Computed band gap and mean nearest-neighbour distance across sheets that contain germanium

The values below are band gap and mean nearest-neighbour distance of 10 sheets that contain germanium, computed with rev-vdW-DF2 as implemented in Quantum ESPRESSO 7.5.

```
crystal,form,band gap (eV),mean nearest-neighbour distance (Å)
GeC,5 layers,0.562,1.87
GePbTeC,3 layers,0.000,2.29
GeSe,"parallel, Ge over Ge",1.161,2.55
Ga2GeSe4,single layer,0.000,2.57
HgGeSe2,single layer,0.161,2.62
Ge2TeSe,2 layers,0.818,2.68
GeSb2Se4,2 layers,0.000,2.78
In2GeTe4,2 layers,0.000,2.92
GeSb2Te4,2 layers,0.362,2.98
GeBi2Te4,"parallel, Te over Bi",0.746,3.04
```

The data give no sign of a clear connection between mean nearest-neighbour distance and band gap. In mean nearest-neighbour distance, GeSe and Ga2GeSe4 are close, at 2.55 Å and 2.57 Å, yet in band gap they are well apart, at 1.161 eV and 0.000 eV.